Shear modulus, Debye temperature and product of resistivity and mean free path for a set of crystals of three elements

Calculations with PBEsol in the unnamed code were carried out for 12 crystals of three elements, and the resulting shear modulus, Debye temperature and product of resistivity and mean free path are collected in the table.

| crystal | structure | shear modulus (GPa) | elastic Debye temperature (K) | resistivity × mean free path (×10⁻¹⁶ Ω m²) |
|---|---|---|---|---|
| TiTaMo2 | P4mm | 79.46 | 357.2 | 6.1 |
| TiAlNi2 | Heusler | 71.22 | 479.4 | 8.9 |
| HfAlC2 | P-6m2 | 62.63 | 415.9 | 9.1 |
| TaVC2 | R-3m | 231.25 | 711.6 | 9.2 |
| TiTaRe2 | P4mm | 112.53 | 352.7 | 9.9 |
| Ta2IrW | P4/mmm | 91.80 | 291.6 | 10.2 |
| InNiSn | half-Heusler | 43.72 | 283.1 | 10.8 |
| Ta2NbRu3 | P4/mmm | 81.23 | 329.3 | 10.8 |
| InAuPd2 | P-3m1 | 32.37 | 207.7 | 11.0 |
| BaAl3Cu | I4mm | 36.57 | 344.1 | 13.2 |
| NbWSi4 | P4/mmm | 169.67 | 638.1 | 22.0 |
| TiWC | P3m1 | 125.00 | 485.8 | 43.8 |

The largest product of resistivity and mean free path in the table is found for TiWC (43.8 ×10⁻¹⁶ Ω m²), and the smallest product of resistivity and mean free path for TiTaMo2 (6.1 ×10⁻¹⁶ Ω m²). No consistent tendency linking product of resistivity and mean free path to Debye temperature can be made out from these data. Although the product of resistivity and mean free path is nearly equal for HfAlC2 (9.1 ×10⁻¹⁶ Ω m²) and TaVC2 (9.2 ×10⁻¹⁶ Ω m²), their Debye temperature differs clearly: 415.9 K against 711.6 K. When only the 3 crystals that contain tungsten are considered, the mean product of resistivity and mean free path is 25.3 ×10⁻¹⁶ Ω m². The rest average 9.9 ×10⁻¹⁶ Ω m².